Scope: 11 crystals that contain titanium. Quantities: maximum zone-centre phonon frequency without LO shift, density and formation energy. All were calculated with MACE-MPA-0 in MACE 0.3.16.

```
crystal       structure  max. phonon at Γ, no LO shift (cm⁻¹)  density (g/cm³)  formation energy (eV/atom)
TiCo4Ge           P-6m2                                   270             8.27                      -0.173
TiCd2GeO6            R3                                   652             6.08                      -1.984
TiSiO4           P6_3mc                                  1063             1.86                      -3.044
TiNbMoSi6            P2                                   409             5.31                      -0.543
Ti3InC            Pm-3m                                   391             5.94                      -0.552
CaTiO3              R3m                                   614             3.77                      -3.240
Ti5NbN6           P-3m1                                   567             5.91                      -1.653
Zr2TiSnTe8         P2/m                                   193             5.68                      -0.649
TiNbO4             P2_1                                   546             5.30                      -2.862
LaTiPt2         Heusler                                   127            11.77                      -0.675
TiGe        zinc blende                                   227             3.88                       0.487
```

Sorting by maximum zone-centre phonon frequency without LO shift roughly reverses the order by formation energy. A higher maximum zone-centre phonon frequency without LO shift mostly means a lower formation energy. TiCo4Ge and LaTiPt2 go against this. TiCo4Ge has the higher maximum zone-centre phonon frequency without LO shift (270 cm⁻¹ against 127 cm⁻¹), yet its formation energy is higher: -0.173 eV/atom against -0.675 eV/atom. The 4 crystals that contain oxygen have a mean maximum zone-centre phonon frequency without LO shift of 719 cm⁻¹. The others average 312 cm⁻¹.